Minimum direct gaps for a set of crystals that contain antimony

This table gives the minimum direct gaps of 11 crystals that contain antimony, as obtained from RPBE calculations carried out in SIESTA. The crystal structures used here had been relaxed beforehand with PBEsol. The mean atomic mass in the table is not a result of the calculations. It follows directly from the chemical formula.

```
crystal       structure  minimum direct gap (eV)  mean atomic mass (u)
Ba8Sb4H2O        I4/mmm                     0.91                 106.9
Al2Ga2InSb5         R3m                     0.24                  91.7
In5SbP4             I-4                     0.65                  82.0
AlGa2SbAs2         Imm2                     0.68                  73.0
Al4Ga4Sb3As5         Pm                     0.41                  70.4
Al2SbAs             R3m                     0.60                  62.7
Ga5SbP4             I-4                     1.74                  59.4
Li2TaSbO6            R3                     3.49                  41.3
TaV2SbO10            P4                     2.11                  40.3
Al5SbP4             I-4                     1.75                  38.1
Na6BiSbO8            P2                     1.40                  37.3
```

Looking down the table, one sees that the minimum direct gap mostly runs opposite to the mean atomic mass: crystals with a higher mean atomic mass usually have a smaller minimum direct gap. Ba8Sb4H2O is an exception to this trend: its mean atomic mass is higher than that of Al4Ga4Sb3As5 (106.9 u against 70.4 u), yet its minimum direct gap is larger (0.91 eV against 0.41 eV). The largest minimum direct gap in the table belongs to Li2TaSbO6, with 3.49 eV, and the smallest minimum direct gap to Al2Ga2InSb5, with 0.24 eV.